Defect formation energy, maximum shift of a host atom and outward shift of the neighbours across point defects in crystals that contain selenium, calculated values

For 13 point defects in crystals that contain selenium I calculated the defect formation energy, maximum shift of a host atom and outward shift of the neighbours with PBE in the unnamed code. The results are in the table that follows.

| crystal | crystal structure | defect | defect formation energy (eV) | max. shift of a host atom (Å) | mean outward shift of neighbours (Å) |
|---|---|---|---|---|---|
| Ti2SeS | Imm2 | S vacancy, cell of 31 atoms | 4.4 | 0.06 | 0.0 |
| ZnAl2Se4 | I-4 | Al vacancy (site 1 of 2), cell of 34 atoms | 3.8 | 0.85 | −0.4 |
| Zn3CdTe2SeS | Cm | Se-on-Te antisite, cell of 32 atoms | −0.5 | 0.14 | −0.1 |
| AlCuSiSe4 | I-4 | Cu-on-Si antisite, cell of 35 atoms | 2.0 | 0.08 | 0.1 |
| GaCuSeS | Cc | S-on-Se antisite, +0.75% biaxial strain in the (001) plane, cell of 32 atoms | −0.2 | 0.16 | −0.1 |
| In2SeS | – | In vacancy (next to 1 In and 3 S), sheet, cell of 35 atoms | 3.2 | 0.98 | 0.1 |
| InCuSe2 | I-42d | Se vacancy, cell of 31 atoms | 1.9 | 0.64 | 0.1 |
| Zn4Cd3HgSe8 | R3m | Zn vacancy (site 2 of 2), cell of 31 atoms | 3.1 | 0.30 | −0.1 |
| ZnCd3Se2S2 | Cm | Zn vacancy, cell of 31 atoms | 3.5 | 0.21 | 0.0 |
| Sc4SeS5 | – | S vacancy (site 3 of 5), sheet, cell of 29 atoms | 2.4 | 2.15 | 0.1 |
| SrSe | rock salt | Sr vacancy, cell of 31 atoms | 2.5 | 0.09 | 0.1 |
| Mn2TeSe | Cm | Se vacancy, cell of 31 atoms | 3.9 | 0.56 | −0.4 |
| AgSe | zinc blende | Se vacancy, cell of 31 atoms | 0.0 | 0.64 | 0.6 |

The maximum shift of a host atom ranges from 0.06 Å for the S vacancy in Ti2SeS to 2.15 Å for the S vacancy in Sc4SeS5. Comparing maximum shift of a host atom with outward shift of the neighbours across these crystals gives no recognisable trend.

All defects here are neutral. Their energies refer to atoms exchanged with the pure elements.